**Layer spacing, density of states near the Fermi level, work function and energy above the bulk of sheets that contain sulfur**

For 9 sheets that contain sulfur, the table gives the layer spacing, density of states near the Fermi level, work function and energy above the bulk as calculated with PBE+D3(BJ) in the unnamed plane-wave code.

\begin{tabular}{lrrrrr}
\hline
crystal & form & layer spacing (Å) & DOS within 0.2 eV of the Fermi level (states/eV per atom) & work function (eV) & energy above the bulk (J/m²) \\
\hline
TiSnSe3S & 2 layers & 5.9745 & 0.218 & 5.72 & 0.4 \\
TaSnSe2S2 & 2 layers & 5.8403 & 0.408 & 5.42 & 0.4 \\
TaSeS & 5 layers & 6.1771 & 0.478 & 4.89 & 0.6 \\
VS2 & 4 layers & 5.6072 & 0.685 & 5.52 & 0.6 \\
NbSnSe2S2 & 3 layers & 5.8108 & 0.397 & 5.39 & 0.4 \\
ScNb2InSe4S4 & 2 layers & 5.8697 & 0.176 & 5.56 & 0.5 \\
GeSeS & 2 layers & 5.8759 & 0.127 & 5.67 & 0.4 \\
VMoS4 & 3 layers & 5.8908 & 0.534 & 5.98 & 0.6 \\
NbSnS4 & 3 layers & 5.6239 & 0.439 & 5.72 & 0.4 \\
\hline
\end{tabular}

The highest density of states near the Fermi level belongs to VS2 at 0.685 states/eV per atom, the lowest density of states near the Fermi level to GeSeS at 0.127 states/eV per atom. Energy above the bulk and density of states near the Fermi level mostly rise together: a higher energy above the bulk usually means a higher density of states near the Fermi level. Compare ScNb2InSe4S4 and TaSnSe2S2: the energy above the bulk of ScNb2InSe4S4 is higher (0.5 J/m² against 0.4 J/m²), but its density of states near the Fermi level is lower (0.176 states/eV per atom against 0.408 states/eV per atom).